What follows is a table of 6 films with (010) faces that contain sulfur. The ionisation energy and band gap given for each were calculated in VASP 6.6.1 with r2SCAN+rVV10. Before these calculations were made, the structures were relaxed with r2SCAN, a different method.

<table>
<tr><th>crystal</th><th>crystal structure</th><th>film</th><th>ionisation energy (eV)</th><th>band gap (eV)</th></tr>
<tr><td>MgPbS2(010)</td><td>Pmmn</td><td>17.1 Å</td><td>4.7</td><td>1.75</td></tr>
<tr><td>TlBS3(010)</td><td>P2_1/c</td><td>11.8 Å</td><td>4.9</td><td>2.23</td></tr>
<tr><td>Cd2HgTe2S(010)</td><td>Imm2</td><td>6.7 Å</td><td>5.4</td><td>1.02</td></tr>
<tr><td>BaAg2SnS4(010)</td><td>I222</td><td>3.6 Å</td><td>6.0</td><td>2.37</td></tr>
<tr><td>KCSN(010)</td><td>Pbcm</td><td>16.4 Å</td><td>6.2</td><td>4.58</td></tr>
<tr><td>AlGaS3(010)</td><td>Cc</td><td>12.8 Å</td><td>6.7</td><td>2.54</td></tr>
</table>

Of all the crystals in the table, KCSN(010) has the largest band gap, 4.58 eV, and Cd2HgTe2S(010) the smallest, 1.02 eV. The ionisation energy tends to follow the band gap. Crystals whose band gap is larger mostly show a higher ionisation energy, though not in every case. MgPbS2(010) is an exception: its band gap is larger than that of Cd2HgTe2S(010) (1.75 eV against 1.02 eV), yet its ionisation energy is lower, 4.7 eV against 5.4 eV.